# Maximum zone-centre phonon frequency without LO shift, volume per atom and lattice thermal conductivity at 300 K across a set of crystals that contain oxygen

We start from 12 crystals that contain oxygen. For each of them the table gives the maximum zone-centre phonon frequency without LO shift, volume per atom and lattice thermal conductivity at 300 K, calculated at the PET-OMat-S+D3(BJ) level with UPET 0.3.1.

| crystal | structure | max. phonon at Γ, no LO shift (cm⁻¹) | volume per atom (Å³) | lattice thermal conductivity at 300 K (W/(m K)) |
|---|---|---|---|---|
| ZnO | zinc blende | 378 | 12.1 | 54 |
| La2SO2 | P-3m1 | 401 | 19.4 | 11 |
| Zn3CdO4 | Pmm2 | 520 | 13.1 | 16 |
| ZnO | wurtzite | 530 | 12.1 | 47 |
| Mg4ZnO5 | I4/mmm | 635 | 9.5 | 20 |
| NbGaO4 | I-4m2 | 663 | 12.6 | 5 |
| GaCuO2 | R-3m | 695 | 11.1 | 22 |
| SnO2 | rutile | 724 | 12.4 | 38 |
| GeO2 | rutile | 804 | 9.6 | 38 |
| SiGeO4 | Cmmm | 862 | 8.7 | 49 |
| SiO2 | rutile | 922 | 7.9 | 80 |
| SiO2 | P3_121 | 1129 | 12.6 | 8 |

In most cases, the crystal with the higher lattice thermal conductivity at 300 K has the smaller volume per atom. The tendency does not hold for ZnO (zinc blende) and Mg4ZnO5. The lattice thermal conductivity at 300 K of ZnO (zinc blende) is higher, 54 W/(m K) against 20 W/(m K), but its volume per atom, 12.1 Å³, is larger than that of Mg4ZnO5, 9.5 Å³. No crystal in the table exceeds SiO2 (rutile) in lattice thermal conductivity at 300 K (80 W/(m K)), and none falls below NbGaO4 (5 W/(m K)).